# Results for crystals that contain nitrogen: volume per atom and formation energy

The table below lists the volume per atom and formation energy of 10 crystals that contain nitrogen, calculated with PBE in VASP. The calculations do not produce the mean atomic mass, which is determined by the formula of each crystal.

| crystal | structure | mean atomic mass (u) | volume per atom (Å³) | formation energy (eV/atom) |
|---|---|---|---|---|
| ScAlN2 | I4_1/amd | 24.99 | 10.2 | -1.446 |
| ScAlGaN3 | Cmcm | 30.61 | 10.1 | -0.942 |
| B2SbN | P3m1 | 39.35 | 12.2 | 0.803 |
| AlGa2P2N | P3m1 | 40.40 | 17.3 | -0.389 |
| ZrNb2Ru2N5 | Imm2 | 54.92 | 10.6 | -0.528 |
| TaNb5C2N4 | Cm | 60.46 | 11.8 | -0.890 |
| ZnCuIN | R3m | 67.46 | 18.0 | 0.458 |
| Ga2In3As2N3 | Imm2 | 67.58 | 18.6 | 0.037 |
| CdGeAsN | P3m1 | 68.49 | 20.2 | 0.138 |
| Tl3SeS2N | Cm | 110.03 | 26.5 | 0.086 |

- As a rule, though not in every case, the formation energy is higher where the volume per atom is larger.
- The tendency does not hold for Ga2In3As2N3 and B2SbN. The volume per atom is 18.6 Å³ for Ga2In3As2N3 and 12.2 Å³ for B2SbN, while the formation energy is 0.037 eV/atom and 0.803 eV/atom respectively, so the formation energy of Ga2In3As2N3 is lower.
- For the 3 entries that contain aluminium, the mean formation energy comes to -0.926 eV/atom. For all other entries it is 0.015 eV/atom.
- B2SbN tops the table for formation energy with 0.803 eV/atom, while ScAlN2 comes last with -1.446 eV/atom.

PBE usually gives volumes slightly larger than measured, and so densities slightly too low. Calculations of this kind do not show whether all of these crystals can be made, and some of them exist only on paper.